For 9 crystals of space group P4/nmm that contain oxygen I computed density, lattice parameter a and formation energy at the r2SCAN+rVV10 level in VASP 6.6.1. The table gives the values. I did not calculate the mean atomic mass. It is taken from the formula of each crystal.

```
crystal  mean atomic mass (u)  density (g/cm³)   a (Å)  formation energy (eV/atom)
WO3                     57.96              6.9  5.3050                      −2.274
MgPbO2                  65.88              6.2  3.9598                      −1.966
MgGeO2                  32.23              3.6  3.8384                      −1.795
SnO                     67.35              6.5  3.7995                      −1.452
CdSnO2                  65.78              6.9  4.0097                      −1.183
CdPbO2                  87.90              8.7  4.1128                      −1.149
CdGeO2                  54.26              6.3  3.9046                      −0.944
CdCuO2                  51.99              6.9  3.9440                      −0.682
CuO                     39.77              5.8  3.8166                      −0.593
```

I find the largest lattice parameter a for WO3 (5.3050 Å) and the smallest for SnO (3.7995 Å). Sorting by lattice parameter a shows a tendency: the crystals with a larger lattice parameter a mostly have a higher density. This does not hold for MgPbO2 and SnO. Although MgPbO2 has the larger lattice parameter a (3.9598 Å against 3.7995 Å), its density of 6.2 g/cm³ is lower than that of SnO, 6.5 g/cm³. A pair with similar lattice parameter a but distinct density is MgGeO2 (3.8384 Å, 3.6 g/cm³) and SnO (3.7995 Å, 6.5 g/cm³).